Listed here are 8 crystals that contain yttrium together with their volume per atom and band gap, each obtained from a WC calculation in SIESTA 5.4.2. Band gaps calculated with WC are usually smaller than measured ones.

| crystal | structure | volume per atom (Å³) | band gap (eV) |
|---|---|---|---|
| LaYN2 | P4/mmm | 16.5 | 0.0 |
| YScN2 | P4/mmm | 12.9 | 0.0 |
| CaYMg4 | P-6m2 | 26.2 | 0.0 |
| YAl2 | cubic Laves | 19.8 | 0.0 |
| Y3InAs2Br6 | Fmmm | 30.1 | 0.0 |
| YCuO2 | P6_3/mmc | 15.2 | 2.7 |
| Ba2YTaO6 | C2/m | 14.9 | 3.5 |
| Li2LuYF8 | I-4 | 11.8 | 7.6 |

The volume per atom ranges from 11.8 Å³ for Li2LuYF8 to 30.1 Å³ for Y3InAs2Br6. Sorting the table by band gap shows the volume per atom changing in the opposite direction in most cases, if not in all. Not every pair follows it, however. For YCuO2 the band gap is 2.7 eV and for YScN2 it is 0.0 eV, so YCuO2 has the larger band gap, but its volume per atom of 15.2 Å³ is larger than the 12.9 Å³ found for YScN2.